## Results for crystals of space group Pm-3m that contain sulfur: density and volume per atom

For 11 crystals of space group Pm-3m that contain sulfur, the density and volume per atom given here were obtained from calculations with PBE, performed in VASP. The column for mean atomic mass is derived from the composition of each crystal rather than from the calculations. PBE usually gives volumes slightly larger than measured, and hence densities slightly too low.

```
crystal  mean atomic mass (u)  density (g/cm³)  volume per atom (Å³)
Tb4S                   133.56              7.3                  30.3
Ta2S3                   91.62              7.2                  21.1
SnPb3S4                108.57              6.8                  26.6
Zn4S                    58.72              4.7                  20.9
Cs3SI                  111.54              3.1                  60.2
SiS4                    31.27              2.9                  18.0
CaS4                    33.66              2.8                  20.0
Si3S2                   29.68              2.3                  21.2
MgBe3S                  16.68              1.9                  14.8
Li3HS                   10.78              1.6                  10.9
NaS6                    30.76              1.4                  36.9
```

The mean atomic mass and the volume per atom vary largely in the same direction: a higher mean atomic mass usually coincides with a larger volume per atom. Ta2S3 and NaS6 do not follow the tendency. The mean atomic mass is 91.62 u for Ta2S3 and 30.76 u for NaS6, so higher for Ta2S3, while the volume per atom of Ta2S3 (21.1 Å³) is smaller than that of NaS6 (36.9 Å³).